Effective electron mass and minimum direct gap of crystals of space group P3m1 that contain nitrogen

We consider 7 crystals of space group P3m1 that contain nitrogen. Their effective electron mass and minimum direct gap were calculated at the r2SCAN level with the unnamed code and are listed in the table. Relaxation of the crystal structures had been carried out earlier, with PBEsol. The mean atomic mass in the table is not a result of the calculations but follows directly from the formula. Whether each of these crystals can actually be made is not shown by such calculations. Some of them are known only on paper.

| crystal | mean atomic mass (u) | electron mass (mₑ) | minimum direct gap (eV) |
|---|---|---|---|
| YGa2InN4 | 50 | 0.152 | 1.14 |
| YScInN3 | 48 | 0.489 | 2.44 |
| AlGaInN3 | 42 | 0.163 | 1.22 |
| YAlGaN3 | 38 | 0.215 | 2.25 |
| GaAlN2 | 31 | 0.254 | 3.21 |
| ScAlGaN3 | 31 | 0.257 | 3.06 |
| AlGa2BN4 | 29 | 0.305 | 3.35 |

- Of all entries, YScInN3 shows the largest effective electron mass and YGa2InN4 the smallest, at 0.489 mₑ and 0.152 mₑ respectively.
- The effective electron mass and the minimum direct gap broadly rise together: a larger effective electron mass usually goes with a larger minimum direct gap.
- An example that departs from the trend is YScInN3. Its effective electron mass of 0.489 mₑ lies above the 0.254 mₑ of GaAlN2, yet its minimum direct gap is smaller: 2.44 eV against 3.21 eV.